Calculated formation energy and lattice parameter a of crystals with the rock-salt structure

Listed below are 16 crystals with the rock-salt structure with their formation energy and lattice parameter a, as obtained from LDA calculations in SIESTA.

| crystal | formation energy (eV/atom) | a (Å) |
|---|---|---|
| CO | 1.9940 | 3.894 |
| GaAs | -0.0635 | 5.296 |
| SnTe | -0.3004 | 6.272 |
| ZnSe | -0.4168 | 5.209 |
| NiS | -0.4664 | 4.614 |
| CdSe | -0.5078 | 5.599 |
| SnS | -0.6135 | 5.719 |
| HgO | -0.6793 | 4.782 |
| TaC | -0.7374 | 4.414 |
| TiC | -0.9980 | 4.270 |
| AlN | -1.8372 | 4.016 |
| YSe | -1.9525 | 5.660 |
| ScS | -2.2465 | 5.108 |
| SrSe | -2.2599 | 6.134 |
| ZrN | -2.4134 | 4.532 |
| TiN | -2.4330 | 4.184 |

Between lattice parameter a and formation energy there is no evident correlation here. Splitting the table into the 3 crystals that contain nitrogen and the rest gives a mean formation energy of -2.2279 eV/atom for the first group and -0.7114 eV/atom for the second.